## A table of volume per atom and density for crystals that contain indium

This table collects calculated volume per atom and density for 6 crystals that contain indium, obtained with r2SCAN+rVV10 in the unnamed code. The mean atomic mass is taken from the formula, so it is not an output of the calculations.

| crystal | structure | mean atomic mass (u) | volume per atom (Å³) | density (g/cm³) |
|---|---|---|---|---|
| InPd5 | P-62m | 107.8 | 15.39 | 11.631 |
| InAg5 | P-62m | 109.0 | 17.58 | 10.296 |
| InCu5 | P-62m | 72.1 | 12.84 | 9.320 |
| La2ScInO6 | C2/m | 53.4 | 13.58 | 6.526 |
| InCuSe2 | I-42d | 84.1 | 24.20 | 5.769 |
| GaIn6Sb7 | R3 | 115.1 | 33.68 | 5.673 |

The largest volume per atom belongs to GaIn6Sb7, at 33.68 Å³, while InCu5 has the smallest, at 12.84 Å³. As a tendency, the volume per atom increases with the mean atomic mass, so crystals with a higher mean atomic mass mostly show a larger volume per atom. An exception is InPd5, whose mean atomic mass of 107.8 u is higher than that of InCuSe2 (84.1 u), while its volume per atom, 15.39 Å³, is smaller than that of InCuSe2, 24.20 Å³.